**Calculated gap between filled and empty levels, outward shift of the neighbours and maximum shift of a host atom of selenium vacancies**

We collect here the gap between filled and empty levels, outward shift of the neighbours and maximum shift of a host atom of 11 selenium vacancies. PBEsol calculations in VASP 6.6.1 provide every value.

```
crystal      crystal structure                                                                  defect  gap between filled and empty levels (eV)  mean outward shift of neighbours (Å)  max. shift of a host atom (Å)
Pb2SeS                    Pmmm  Se vacancy, +0.75% biaxial strain in the (100) plane, cell of 31 atoms                                       0.0                                -0.097                          0.108
La4Se3O4                  Amm2                              Se vacancy (5-fold site), cell of 32 atoms                                       1.1                                -1.245                          1.317
Zn2TeSe                    R3m                                            Se vacancy, cell of 27 atoms                                       1.1                                -0.010                          0.839
MgZnCd4Se6                  Cm                              Se vacancy (site 5 of 6), cell of 35 atoms                                       1.4                                -0.338                          0.670
Cu2HgSnSe4               I-42m                                            Se vacancy, cell of 31 atoms                                       0.0                                -0.414                          2.278
Pb5Se3S2                  C2/m                              Se vacancy (site 2 of 2), cell of 29 atoms                                       0.1                                -0.075                          0.108
Zn2SeS                     R3m                              Se vacancy (site 2 of 2), cell of 31 atoms                                       1.2                                -0.283                          0.664
CsAuSe                    Cmcm                                            Se vacancy, cell of 23 atoms                                       1.9                                -0.276                          0.448
ZnCdSe2                  P-4m2                                            Se vacancy, cell of 31 atoms                                       1.3                                -0.131                          0.733
SnSe                 rock salt                                            Se vacancy, cell of 31 atoms                                       0.0                                -0.178                          0.404
Zn3Cd3Se2S4               P3m1                    Se vacancy (next to 1 Cd and 3 Zn), cell of 35 atoms                                       1.1                                -0.138                          0.823
```

Averaged over the 5 crystals that contain zinc, the gap between filled and empty levels comes to 1.2 eV, compared with 0.5 eV for the rest. We find no clear connection between the outward shift of the neighbours and the gap between filled and empty levels among these crystals.